### Table of calculated maximum shift of a host atom and defect formation energy: lithium interstitials

Listed below are the maximum shift of a host atom and defect formation energy of 14 lithium interstitials, as calculated with r2SCAN in the unnamed code.

| crystal | crystal structure | defect | max. shift of a host atom (Å) | defect formation energy (eV) |
|---|---|---|---|---|
| AlN | wurtzite | Li interstitial, cell of 49 atoms | 0.141 | 4.38 |
| Si3N4 | P6_3/m | Li interstitial, cell of 43 atoms | 0.060 | 2.61 |
| ScAl2BiO6 | R3 | Li interstitial, cell of 41 atoms | 1.144 | 2.33 |
| Ba2LaTaO6 | R-3 | Li interstitial, cell of 31 atoms | 0.530 | 1.92 |
| RuTe2 | Pa-3 | Li interstitial, cell of 25 atoms | 0.248 | 0.83 |
| MgZnO2 | Cmmm | Li interstitial, cell of 33 atoms | 0.310 | 0.46 |
| Si2GeO6 | C2 | Li interstitial, cell of 37 atoms | 0.595 | 0.32 |
| La2Ti2O7 | Fd-3m | Li interstitial, cell of 45 atoms | 0.169 | 0.28 |
| Si3Sn | P-4m2 | Li interstitial, +1.6% biaxial strain in the (001) plane, cell of 33 atoms | 0.044 | 0.01 |
| Ga2SbAs | R3m | Li interstitial, cell of 53 atoms | 0.126 | 0.00 |
| Cd5Te2SeS2 | R3m | Li interstitial, cell of 31 atoms | 0.186 | -0.32 |
| Li2TaNbO6 | R3 | Li interstitial, cell of 41 atoms | 0.426 | -0.37 |
| SnO2 | P4_2/mnm | Li interstitial, cell of 25 atoms | 0.119 | -0.46 |
| MnMoO4 | P2/c | Li interstitial, cell of 25 atoms | 0.145 | -1.67 |

Values of the maximum shift of a host atom range from 0.044 Å for the Li interstitial in Si3Sn to 1.144 Å for the Li interstitial in ScAl2BiO6. For the crystals considered here, maximum shift of a host atom and defect formation energy vary largely independently of each other. Averaged over the 8 crystals that contain oxygen, the maximum shift of a host atom is 0.430 Å. For the other crystals, the average is 0.134 Å. All defects considered are neutral. Their energies are given for atoms exchanged with the pure elements.